Band gaps of crystals of three elements

The table lists the band gaps of 12 crystals of three elements, calculated with PBEsol+U in SIESTA 5.4.2. The geometries used here come from a relaxation with PBEsol. No calculation is needed for the mean atomic mass, which follows from the formula.

```
crystal,mean atomic mass (u),band gap (eV)
BaPtO3 (P6_3mc),76.08,1.9
Sr3Hf2O7 (I4/mmm),60.99,3.6
Hf3TiO8 (Amm2),59.28,3.2
ZrHfO4 (P-4m2),55.62,4.2
ZrHfO4 (I-4m2),55.62,3.9
HfTiO4 (P2_1),48.39,3.0
ZrTiO4 (P2/c),33.85,3.3
Ga3PO7 (R3m),32.01,3.3
NbAlO4 (P2_1),30.65,2.5
NaCoO2 (R-3m),28.48,2.3
KMgF3 (cubic perovskite),24.08,7.1
Li8GeO6 (P6_3cm),14.94,3.6
```

The largest band gap belongs to KMgF3, at 7.1 eV. The smallest belongs to BaPtO3, at 1.9 eV. No clear link between band gap and mean atomic mass is visible here.